Results for crystals of three elements: mean nearest-neighbour distance and density

The table below lists the mean nearest-neighbour distance and density of 8 crystals of three elements, calculated with SevenNet-l3i5 in SevenNet 0.13.0. The column with the mean atomic mass is derived from the formula and not from any calculation.

| crystal | structure | mean nearest-neighbour distance (Å) | mean atomic mass (u) | density (g/cm³) |
|---|---|---|---|---|
| TaRu2Sn | Heusler | 2.77 | 125 | 12.72 |
| Cd4Te3Se | P-43m | 2.78 | 114 | 5.44 |
| Mn2CoNi | P4/mmm | 2.47 | 57 | 7.93 |
| VFe3N | Pm-3m | 2.01 | 46 | 7.60 |
| Zr2TiN3 | Immm | 2.22 | 45 | 6.59 |
| CoSnO3 | R-3 | 2.07 | 45 | 6.35 |
| NaNbO3 | cubic perovskite | 2.17 | 33 | 4.22 |
| ZrSi3O8 | P2/m | 1.83 | 25 | 4.54 |

- Of all entries, TaRu2Sn shows the highest density and NaNbO3 the lowest, with values of 12.72 g/cm³ and 4.22 g/cm³.
- The density and the mean atomic mass tend to rise together: where the density is higher, the mean atomic mass is mostly higher too.
- The trend does not hold for VFe3N and Cd4Te3Se. Although the density of VFe3N is higher, at 7.60 g/cm³ compared with 5.44 g/cm³, its mean atomic mass is lower: 46 u against 114 u.
- Density equals mean atomic mass over volume per atom, so the larger volume per atom of Cd4Te3Se, 34.786 Å³ against 10.160 Å³ for VFe3N, makes it the less dense crystal despite its heavier atoms.
- Splitting the table by whether the crystals contain oxygen gives a mean density of 5.04 g/cm³ for those 3 and 8.06 g/cm³ for the rest.